Below are 9 crystals that contain germanium. Their density and elastic constant C33 were computed at the MACE-MPA-0 level with MACE.

```
crystal      structure  density (g/cm³)  C33 (GPa)
Pt2SiGe           P4mm             13.3     368.17
HfTaGe2         P4/mmm             11.2     302.96
WSiGe             I4mm             10.9     409.30
Pd2Ru2SiGe       P-6m2             10.3     383.88
HfGeO4          I4_1md              7.8     423.80
Mn2Al2GaGe        P4mm              5.7     229.27
GeSnO4           I-4m2              5.6     199.12
NbSi4Ge2C3        P3m1              4.6     166.47
Mg3Si2GeAs6       P31m              3.5      99.66
```

Next we compare the density with the elastic constant C33. Crystals with a higher density mostly have a higher elastic constant C33 as well. Pt2SiGe and HfGeO4 run against this tendency. Although Pt2SiGe has the higher density (13.3 g/cm³, compared with 7.8 g/cm³ for HfGeO4), its elastic constant C33 of 368.17 GPa is lower than the 423.80 GPa of HfGeO4. Of all the crystals, HfGeO4 has the highest elastic constant C33, with 423.80 GPa. At the other end stands Mg3Si2GeAs6, with 99.66 GPa.